Volume per atom, elastic constant C44 and Young's modulus in a set of crystals of four elements

Below are the volume per atom, elastic constant C44 and Young's modulus of 11 crystals of four elements. We calculated them with PET-OMat-S, using UPET 0.3.1.

| crystal | structure | volume per atom (Å³) | C44 (GPa) | Young's modulus (GPa) |
|---|---|---|---|---|
| Cs2CrAgCl6 | P-3m1 | 31.3 | 1 | 10 |
| CoCu2GeTe4 | I-42m | 26.7 | 18 | 37 |
| ZnCdHg2S4 | P3m1 | 25.0 | 17 | 51 |
| LuTaP2Cl2 | R-3m | 21.4 | 25 | 46 |
| Ba2CaTeO6 | Fm-3m | 15.4 | 58 | 157 |
| Zn2Ru4GeSn | P4/mmm | 14.6 | 77 | 191 |
| CoPd3Si2Ge2 | P4mm | 14.5 | 65 | 140 |
| FeNi3CuPt3 | P-4m2 | 13.0 | 97 | 201 |
| SrLiTiH6 | F-43m | 12.6 | 21 | 53 |
| Ca2CoWO6 | Fm-3m | 12.4 | 59 | 169 |
| LaYB8C4 | I4/mmm | 9.3 | 62 | 213 |

Cs2CrAgCl6 has the largest volume per atom in the table, at 31.3 Å³. LaYB8C4 has the smallest volume per atom, at 9.3 Å³. Here Young's modulus and volume per atom mostly move in opposite directions. A higher Young's modulus usually comes with a smaller volume per atom. Compare Zn2Ru4GeSn and SrLiTiH6. Zn2Ru4GeSn has the higher Young's modulus, 191 GPa against 53 GPa. But its volume per atom, 14.6 Å³, is larger than the 12.6 Å³ of SrLiTiH6. Likewise, compare FeNi3CuPt3 with Ca2CoWO6. With 201 GPa, FeNi3CuPt3 has the higher Young's modulus, while Ca2CoWO6 has 169 GPa. Still, the volume per atom of FeNi3CuPt3 is larger: 13.0 Å³, whereas Ca2CoWO6 has 12.4 Å³.